### Computed effective hole mass, formation energy and effective electron mass for selected crystals of three elements

In the table, 12 crystals of three elements appear with their effective hole mass, formation energy and effective electron mass. Each value was calculated with PBE in GPAW.

```
crystal	structure	hole mass (mₑ)	formation energy (eV/atom)	electron mass (mₑ)
BiFeO3	R3m	1.302	-1.176	2.0
GaBP2	P-4m2	0.243	-0.177	0.3
Zn3CdTe4	Amm2	0.171	-0.454	0.1
Al4SbAs3	Amm2	0.212	-0.379	0.1
RbSnBr3	cubic perovskite	0.063	-1.280	0.1
TiSn2N4	I-42d	1.519	-0.161	0.4
ZrSi5C6	R3	1.110	-0.136	0.5
TiSiO4	R-3m	1.170	-2.782	1.3
HfSi5C6	P3m1	0.828	-0.135	0.9
Ca3NF3	Pm-3m	0.683	-2.804	0.5
CsLiS2	P3m1	2.085	-0.728	0.6
CsSnBr3	cubic perovskite	0.064	-1.337	0.1
```

Crystals with a larger effective electron mass mostly had a larger effective hole mass as well, though the tendency was not strict. Comparing HfSi5C6 with TiSn2N4 gave a counterexample. The effective electron mass of HfSi5C6, 0.9 mₑ, was larger than that of TiSn2N4, 0.4 mₑ, whereas its effective hole mass, 0.828 mₑ, was smaller than the 1.519 mₑ found for TiSn2N4. Likewise, BiFeO3 did not follow the pattern. Its effective electron mass was 2.0 mₑ, larger than the 0.6 mₑ of CsLiS2, while its effective hole mass was 1.302 mₑ and thus smaller than the 2.085 mₑ found for CsLiS2. Reading down the column, we found the largest effective hole mass for CsLiS2 (2.085 mₑ) and the smallest effective hole mass for RbSnBr3 (0.063 mₑ).